**Table of point defects in crystals that contain oxygen with distance to the site's neighbours, change in volume per atom and gap between filled and empty levels**

The table lists distance to the site's neighbours, change in volume per atom and gap between filled and empty levels for 8 point defects in crystals that contain oxygen. We compute all values with PBEsol in GPAW.

\begin{tabular}{lrrrrr}
\hline
crystal & crystal structure & defect & mean distance to neighbours (Å) & change in volume (\%) & gap between filled and empty levels (eV) \\
\hline
SiGeSn2O8 & Immm & 12.5\% Bi & 2.1526 & 1.8 & 0.000 \\
In2O3 & R-3c & 12.5\% Sn & 2.1259 & 1.2 & 0.000 \\
MgZn3O4 & P3m1 & P-doped, cell of 32 atoms & 2.2241 & 3.5 & 0.000 \\
Cu2O & Pn-3m & Mg-doped, cell of 24 atoms & 1.9137 & 2.1 & 0.000 \\
K2CdSe2O6 & R-3m & Al-doped, cell of 44 atoms & 1.7030 & 0.2 & 0.069 \\
TiGe3O8 & Cmmm & N-doped, cell of 24 atoms & 1.9415 & 0.8 & 0.713 \\
Nb2O5 & C2/c & 12.5\% V & 1.9256 & -1.6 & 2.231 \\
NaCNO & R3m & P-doped, cell of 32 atoms & 1.5909 & 6.1 & 3.277 \\
\hline
\end{tabular}

Mg-doped Cu2O matches Nb2O5 with 12.5% V closely in distance to the site's neighbours (1.9137 Å against 1.9256 Å) but not in gap between filled and empty levels, where it has 0.000 eV against 2.231 eV. We see a general tendency for a larger distance to the site's neighbours to go with a smaller gap between filled and empty levels. N-doped TiGe3O8 and Mg-doped Cu2O do not fit the tendency. With the larger distance to the site's neighbours (1.9415 Å against 1.9137 Å), N-doped TiGe3O8 still has the larger gap between filled and empty levels (0.713 eV against 0.000 eV). Likewise, the comparison of Nb2O5 with 12.5% V with Al-doped K2CdSe2O6 runs against the tendency. Nb2O5 with 12.5% V has the larger distance to the site's neighbours, 1.9256 Å compared with 1.7030 Å, but its gap between filled and empty levels of 2.231 eV is larger than the 0.069 eV we compute for Al-doped K2CdSe2O6.